**Results for point defects in crystals that contain arsenic: defect formation energy, maximum shift of a host atom and outward shift of the neighbours**

The table below lists the defect formation energy, maximum shift of a host atom and outward shift of the neighbours of 9 point defects in crystals that contain arsenic. I calculated all values with PBEsol in GPAW.

| crystal | crystal structure | defect | defect formation energy (eV) | max. shift of a host atom (Å) | mean outward shift of neighbours (Å) |
|---|---|---|---|---|---|
| GaAl3As4 | R3m | Ga-on-Al antisite (site 1 of 3), −2% biaxial strain in the (0001) plane, cell of 32 atoms | 0.26 | 0.007 | 0.007 |
| BiAs | R3m | Bi-on-As antisite, cell of 32 atoms | 0.47 | 0.172 | 0.171 |
| TaNbAsP | Cm | As-on-P antisite (site 1 of 2), cell of 24 atoms | 0.81 | 0.048 | 0.043 |
| NaMnAs | P4/nmm | Na vacancy, cell of 23 atoms | 1.10 | 0.110 | −0.035 |
| In2AsP | Pm | As-on-In antisite (site 6 of 6), cell of 24 atoms | 1.59 | 0.054 | −0.023 |
| YScTa2Ga4As4 | C222 | Ta vacancy, cell of 23 atoms | 1.95 | 0.178 | 0.080 |
| GaAlAs2 | R3m | As-on-Ga antisite (site 2 of 2), cell of 32 atoms | 1.98 | 0.106 | 0.104 |
| Al3Ga2InAs6 | Pm | As vacancy (site 5 of 6), cell of 23 atoms | 2.39 | 0.516 | −0.215 |
| Al3AsP2 | P3m1 | As-on-Al antisite (next to 1 As and 3 P), −1.2% biaxial strain in the (0001) plane, cell of 24 atoms | 2.43 | 0.123 | 0.104 |

In this table I find no clear relation between the maximum shift of a host atom and the outward shift of the neighbours. In this table the Bi-on-As antisite in BiAs has the largest outward shift of the neighbours, 0.171 Å, and the As vacancy in Al3Ga2InAs6 the smallest, −0.215 Å. Each defect is neutral, and any atom added or removed is exchanged with its pure element.